**Mean nearest-neighbour distance and ionisation energy of selected films with (100) faces**

For 12 films with (100) faces we give the mean nearest-neighbour distance and ionisation energy. All values were computed with PBEsol using GPAW 26.7.0.

```
crystal	crystal structure	film	mean nearest-neighbour distance (Å)	ionisation energy (eV)
ZrTiO4(100)	Pmma	3.9 Å	1.8916	7.12
Ga2SeS(100)	Pmn2_1	5.6 Å	2.3324	5.44
Rb3Tl2AuS3(100)	–	10 Å, Tl at the surface	2.8383	4.57
Zn2HgSeS2(100)	Imm2	3.9 Å	2.3095	5.81
In2TeS(100)	Pmn2_1	8.4 Å	2.6348	5.35
NaZnP(100)	P4/nmm	10.0 Å	2.5837	3.81
Sc2GeTe2Se2(100)	Imm2	8.4 Å	2.6565	4.55
ZnCl2(100)	Pna2_1	12.8 Å	2.2105	7.12
TeSe5(100)	C2	21.0 Å	2.4606	5.49
KLiZnS2(100)	I-4m2	3.9 Å	2.4144	4.75
Zn2CdSeS2(100)	I-4m2	7.9 Å	2.3399	5.82
Ga3SbAs2(100)	Imm2	8.3 Å	2.4833	4.84
```

The mean nearest-neighbour distance tends to fall as the ionisation energy rises. Compare Rb3Tl2AuS3(100) with NaZnP(100): the ionisation energy is 4.57 eV and 3.81 eV respectively, so Rb3Tl2AuS3(100) has the higher ionisation energy, yet its mean nearest-neighbour distance is larger (2.8383 Å against 2.5837 Å). Likewise, In2TeS(100) and KLiZnS2(100) do not follow the pattern. In2TeS(100) has the higher ionisation energy, 5.35 eV against 4.75 eV. Its mean nearest-neighbour distance, however, is larger than the one obtained for KLiZnS2(100): 2.6348 Å compared with 2.4144 Å.